### Computed values of work function, mean nearest-neighbour distance and surface energy for films with (100) faces that contain silicon

The following table holds calculated work function, mean nearest-neighbour distance and surface energy for 12 films with (100) faces that contain silicon. The calculations used r2SCAN and were run in the unnamed plane-wave code.

\begin{tabular}{lrrrrr}
\hline
crystal & crystal structure & film & work function (eV) & mean nearest-neighbour distance (Å) & surface energy (J/m²) \\
\hline
ZrTiSi2Ge2(100) & C2 & 6.6 Å & 4.1 & 2.59 & 1.581 \\
Zr2WSi2(100) & P4/mbm & 13.3 Å & 3.9 & 2.57 & 2.649 \\
Sc2AlSi2(100) & P4/mbm & 9.8 Å & 3.5 & 2.55 & 1.547 \\
W2MoSi4Ge2(100) & Fmm2 & 6.9 Å & 4.3 & 2.54 & 2.153 \\
WMoSi4(100) & Cmmm & 6.8 Å & 4.2 & 2.54 & 2.359 \\
LaCoSi(100) & P4/nmm & 6.0 Å & 2.8 & 2.47 & 1.304 \\
BaPt4Si4(100) & I4/m & 4.2 Å & 4.5 & 2.46 & 1.174 \\
ThCu2Si2(100) & P4/nmm & 4.1 Å & 4.1 & 2.45 & 1.478 \\
NiPdSiGe(100) & Pmn2\_1 & 10.3 Å & 4.6 & 2.33 & 1.473 \\
Ni2SiGe(100) & P2\_1 & 4.5 Å & 4.7 & 2.33 & 0.717 \\
HfCo2Si2(100) & I4/mmm & 5.5 Å & 4.6 & 2.31 & 2.815 \\
Si2GeSnC2(100) & I-4m2 & 5.2 Å & 5.1 & 2.01 & 1.556 \\
\hline
\end{tabular}

Crystals with a larger work function tend to have a smaller mean nearest-neighbour distance, though not without exception. ZrTiSi2Ge2(100) and LaCoSi(100) go against this tendency: ZrTiSi2Ge2(100) has the larger work function of the two (4.1 eV against 2.8 eV), yet its mean nearest-neighbour distance, 2.59 Å, is larger than that of LaCoSi(100), 2.47 Å.

The mean work function is 4.6 eV for the 5 crystals that contain germanium and 3.9 eV for the others. With 5.1 eV, Si2GeSnC2(100) has the largest work function of all, while the work function of LaCoSi(100), 2.8 eV, is the smallest in the table.